### Crystals that contain iron: volume per atom and density

Listed below are the volume per atom and density of 6 crystals that contain iron. The numbers come from calculations with CHGNet 0.3.0 as the method and the chgnet package as the code. Mean atomic masses were worked out from the formulas and do not depend on the method of calculation.

| crystal | structure | volume per atom (Å³) | mean atomic mass (u) | density (g/cm³) |
|---|---|---|---|---|
| LiNbFeBiO6 | Pm | 14.42 | 46.1 | 5.306 |
| Mn2FeSnC | P4/mmm | 11.86 | 59.3 | 8.303 |
| FeCoP | Pnma | 10.77 | 48.6 | 7.489 |
| TiFeO3 | R3c | 10.84 | 30.3 | 4.647 |
| FeSb | NiAs type | 17.65 | 88.8 | 8.354 |
| FeCuC2O6 | R-3 | 9.85 | 23.9 | 4.035 |

In most pairs of crystals, the one with the larger volume per atom also has the higher density. LiNbFeBiO6 and Mn2FeSnC go against this tendency: LiNbFeBiO6 has the larger volume per atom (14.42 Å³ against 11.86 Å³), yet its density is lower, 5.306 g/cm³ against 8.303 g/cm³. To obtain the density, divide the mean atomic mass (in u) by the volume per atom (in Å³) and multiply the result by 1.6605. This gives g/cm³. Close agreement in volume per atom between FeCoP and TiFeO3, at 10.77 Å³ and 10.84 Å³, is not matched in density, which comes to 7.489 g/cm³ and 4.647 g/cm³ respectively. In the volume per atom column, the top value is found for FeSb and the bottom value for FeCuC2O6, 17.65 Å³ and 9.85 Å³ respectively.